## Data brief: Poisson's ratios of crystals that contain gallium

Calculations with PBEsol in VASP gave the Poisson's ratios of 10 crystals that contain gallium, which are listed in the table. Mean atomic masses were taken from the chemical formulas, not from the calculations.

| crystal | mean atomic mass (u) | Poisson's ratio |
|---|---|---|
| Cs2GaAgF6 (Fm-3m) | 56 | 0.375 |
| GaAl3As4 (Pm) | 56 | 0.270 |
| Al2GaInN4 (P2/m) | 37 | 0.240 |
| GaB2SbP2 (P3m1) | 46 | 0.206 |
| GaInTe5 (I-4) | 118 | 0.180 |
| Ga2In3P5 (Imm2) | 64 | 0.274 |
| AlGa2Sb3 (I-4m2) | 89 | 0.257 |
| GaIn5SbAs5 (P3m1) | 95 | 0.294 |
| AlGa2In2As5 (R3m) | 77 | 0.280 |
| LaGa2Ag3O6 (C2/m) | 58 | 0.362 |

Of all entries, Cs2GaAgF6 gave the highest Poisson's ratio (0.375) and GaInTe5 the lowest (0.180). The Poisson's ratio and the mean atomic mass showed no evident connection across these crystals.